Using UPET with PET-OMat-S, bulk modulus and maximum zone-centre phonon frequency without LO shift were calculated for 15 crystals of three elements. The table gives the results. Mean atomic mass follows from the chemical formula alone and is given for comparison.

```
crystal	structure	bulk modulus (GPa)	max. phonon at Γ, no LO shift (cm⁻¹)	mean atomic mass (u)
Fe2Co3Au3	P4mm	151	231	109.9
TaCrO4	Cmmm	205	792	49.5
LiGaSe2	I-42d	35	333	58.7
Al4Pt3Rh	R3	183	344	99.5
Hg6Se5S	P3m1	42	229	135.9
Mn6NiPt5	Pmmm	138	257	113.6
HfTiC2	P6_3mc	155	695	62.6
AlCoCu	I4mm	152	312	49.8
V2CN	P-6m2	247	694	32.0
PdPtW6	P4/mmm	256	192	175.6
TiTa3P4	Pm-3m	172	342	89.3
TaNb3N4	Pm	210	586	64.5
ScNbSn2	Pmn2_1	91	222	93.8
W2Si3Ge	P2/m	201	406	87.4
V2Ni9W	R3m	215	276	67.8
```

Of all entries, TaCrO4 has the highest maximum zone-centre phonon frequency without LO shift (792 cm⁻¹) and PdPtW6 the lowest (192 cm⁻¹). Broadly, where the mean atomic mass is higher, the maximum zone-centre phonon frequency without LO shift is lower. Compare Al4Pt3Rh with V2Ni9W. The mean atomic mass of Al4Pt3Rh is 99.5 u, that of V2Ni9W 67.8 u, and yet the maximum zone-centre phonon frequency without LO shift of Al4Pt3Rh (344 cm⁻¹) is higher than that of V2Ni9W (276 cm⁻¹). The 3 crystals that contain tantalum have a mean maximum zone-centre phonon frequency without LO shift of 573 cm⁻¹. The others average 349 cm⁻¹. For TaCrO4 the mean atomic mass is 49.5 u and for AlCoCu it is 49.8 u, nearly equal. The maximum zone-centre phonon frequency without LO shift, however, is 792 cm⁻¹ for TaCrO4 and 312 cm⁻¹ for AlCoCu.